**Elastic constant C13, mean nearest-neighbour distance and elastic constant C12 computed for crystals of space group P4/mmm**

The table lists the elastic constant C13, mean nearest-neighbour distance and elastic constant C12 of 16 crystals of space group P4/mmm. All values were calculated with SevenNet-0+D3(BJ) in SevenNet.

| crystal | C13 (GPa) | mean nearest-neighbour distance (Å) | C12 (GPa) |
|---|---|---|---|
| ZrAl2PbO6 | 136.27 | 1.9909 | 170 |
| LiTi2BiO6 | 125.19 | 2.0762 | 107 |
| YScN2 | 124.31 | 2.3499 | 136 |
| NaZr2BiO6 | 108.91 | 2.2258 | 77 |
| NaHf2BiO6 | 104.81 | 2.1980 | 75 |
| KLaZr2O6 | 102.65 | 2.2390 | 76 |
| LiSn2BiO6 | 98.81 | 2.1760 | 72 |
| Ba2TaAlO6 | 97.60 | 2.1417 | 100 |
| NaSn2BiO6 | 96.70 | 2.1800 | 74 |
| KLaSn2O6 | 89.43 | 2.1934 | 72 |
| Sr2TaInO6 | 78.67 | 2.1551 | 80 |
| Ba2TiPbO6 | 73.35 | 2.1976 | 80 |
| Ba2HfPbO6 | 66.29 | 2.2780 | 64 |
| K2CaH2I2 | 1.58 | 2.8032 | 15 |
| K2CaH2Br2 | -0.12 | 2.7200 | 18 |
| Na4SrTe2F2 | -0.17 | 2.6153 | 21 |

In most cases, a higher elastic constant C12 goes with a higher elastic constant C13. The trend does not hold for Ba2TiPbO6 relative to LiSn2BiO6. The elastic constant C12 is higher for Ba2TiPbO6 (80 GPa) than for LiSn2BiO6 (72 GPa). The elastic constant C13 of Ba2TiPbO6 (73.35 GPa) is nonetheless lower than that of LiSn2BiO6 (98.81 GPa). A mean elastic constant C12 of 45 GPa is found for the 4 crystals that contain potassium. The other crystals give a mean of 88 GPa. Not every crystal considered here is known to be producible. Calculations of this type cannot decide that question, and some of the crystals exist only in theory.